## Crystals of space group P-6m2 that contain ruthenium and their bulk modulus, transverse speed of sound and elastic constant C13

Here we collect the bulk modulus, transverse speed of sound and elastic constant C13 of 14 crystals of space group P-6m2 that contain ruthenium. The values come from calculations with PET-OMat-S, run in UPET. Unlike the other columns, the mean atomic mass is not computed. It is fixed by the formula.

| crystal | bulk modulus (GPa) | transverse speed of sound (km/s) | mean atomic mass (u) | C13 (GPa) |
|---|---|---|---|---|
| Al6NiRu | 125.04 | 3.202 | 40.21 | 49.2 |
| RuMo3Si4 | 204.95 | 3.646 | 62.66 | 188.9 |
| RhRu9 | 289.40 | 3.697 | 101.25 | 157.7 |
| Co2NiRu | 195.77 | 3.208 | 69.41 | 114.4 |
| Co3Cu5Ru2 | 164.13 | 2.837 | 69.67 | 95.5 |
| NiIrRu2 | 275.70 | 3.024 | 113.26 | 172.9 |
| CoCuRu2 | 211.52 | 3.232 | 81.15 | 115.7 |
| CuRu3 | 237.01 | 3.297 | 91.69 | 143.2 |
| PtRu5 | 284.23 | 3.197 | 116.74 | 165.4 |
| Ir3Ru3W2 | 313.38 | 3.164 | 155.94 | 180.7 |
| Pt3Ru3W2 | 290.55 | 2.798 | 157.02 | 186.9 |
| NiPtRu2 | 263.42 | 2.687 | 113.98 | 179.8 |
| CoRhRu2 | 251.86 | 3.332 | 91.00 | 150.6 |
| Fe7Ru | 112.71 | 3.575 | 61.50 | 14.4 |

- Of all crystals here, Ir3Ru3W2 has the highest bulk modulus, with 313.38 GPa. At the other end is Fe7Ru, with 112.71 GPa.
- Crystals with a higher mean atomic mass mostly have a higher bulk modulus as well.
- An exception is Co3Cu5Ru2. Its mean atomic mass of 69.67 u is higher than the 62.66 u of RuMo3Si4. Its bulk modulus of 164.13 GPa is lower than the 204.95 GPa of RuMo3Si4.